Calculations with PBE in VASP give the density of states near the Fermi level, density and formation energy for the 14 crystals that contain oxygen in the table below. Unlike the other columns, the mean atomic mass needs no calculation of this kind, since the formula alone fixes it.

| crystal | structure | DOS within 0.2 eV of the Fermi level (states/eV per atom) | mean atomic mass (u) | density (g/cm³) | formation energy (eV/atom) |
|---|---|---|---|---|---|
| Nd2SbO2 | I4/mmm | 1.86 | 88.45 | 6.81 | -2.58 |
| TiWO4 | Cmmm | 0.63 | 49.28 | 7.38 | -2.42 |
| CsSrNbWO6 | F-43m | 0.25 | 59.33 | 7.27 | -2.37 |
| Sr2MnCrO6 | P4/mmm | 0.42 | 37.82 | 5.51 | -2.32 |
| Ca2VSbO6 | I4/m | 0.47 | 34.89 | 4.80 | -2.32 |
| NdFeO3 | cubic perovskite | 1.70 | 49.62 | 7.34 | -2.27 |
| Sc2FeRuO6 | R3 | 0.59 | 34.28 | 5.07 | -2.23 |
| LiNb2BiO6 | P4/mmm | 0.41 | 49.77 | 6.34 | -2.06 |
| TiGaO3 | cubic perovskite | 0.35 | 33.12 | 4.72 | -1.92 |
| Ca2AlAuO4 | P4/mmm | 0.20 | 46.01 | 5.73 | -1.86 |
| VInO3 | R32 | 0.49 | 42.75 | 6.06 | -1.84 |
| Li2TiTeO6 | Pmm2 | 0.07 | 28.53 | 4.00 | -1.82 |
| AlNiBi2O6 | P4/mmm | 0.10 | 59.96 | 9.01 | -1.42 |
| NaAgH2O2 | Pm | 0.04 | 27.48 | 3.96 | -0.85 |

- The density of states near the Fermi level ranges from 0.04 states/eV per atom for NaAgH2O2 up to 1.86 states/eV per atom for Nd2SbO2.
- The density of states near the Fermi level and the formation energy tend to move in opposite directions: crystals with a higher density of states near the Fermi level usually have a lower formation energy.
- One exception: VInO3 has a higher density of states near the Fermi level than CsSrNbWO6 (0.49 states/eV per atom against 0.25 states/eV per atom), while its formation energy is higher (-1.84 eV/atom against -2.37 eV/atom).